### Computed surface energy and mean nearest-neighbour distance for films with (111) faces

For 11 films with (111) faces, the table reports the surface energy and mean nearest-neighbour distance as calculated with PET-OMat-S in UPET 0.3.1.

```
crystal       crystal structure    film  surface energy (J/m²)  mean nearest-neighbour distance (Å)
Fe(111)                     bcc   8.9 Å                   2.77                                 2.39
Ir2P(111)          antifluorite  16.1 Å                   1.92                                 2.40
Co(111)                     fcc  16.1 Å                   2.06                                 2.46
MnNi3(111)           Cu3Au type   6.2 Å                   2.06                                 2.49
PdSe2(111)                 Pa-3  10.9 Å                   0.59                                 2.53
CoPt3(111)           Cu3Au type   6.6 Å                   1.61                                 2.69
Pd(111)                     fcc   8.9 Å                   1.27                                 2.78
Ag3Pd(111)           Cu3Au type   9.4 Å                   0.85                                 2.85
ScAl3(111)           Cu3Au type  14.1 Å                   1.13                                 2.88
Cs2SnI6(111)              Fm-3m  20.9 Å                   0.02                                 3.19
Ba2Si(111)         antifluorite  13.9 Å                   0.27                                 3.49
```

Crystals with a higher surface energy tend to have a smaller mean nearest-neighbour distance, though not in every case. One exception involves Pd(111) and PdSe2(111). The surface energy of Pd(111) (1.27 J/m²) exceeds that of PdSe2(111) (0.59 J/m²), while its mean nearest-neighbour distance (2.78 Å) is larger than that of PdSe2(111) (2.53 Å). Ba2Si(111) shows the largest mean nearest-neighbour distance in the table, at 3.49 Å, while Fe(111) shows the smallest mean nearest-neighbour distance, at 2.39 Å.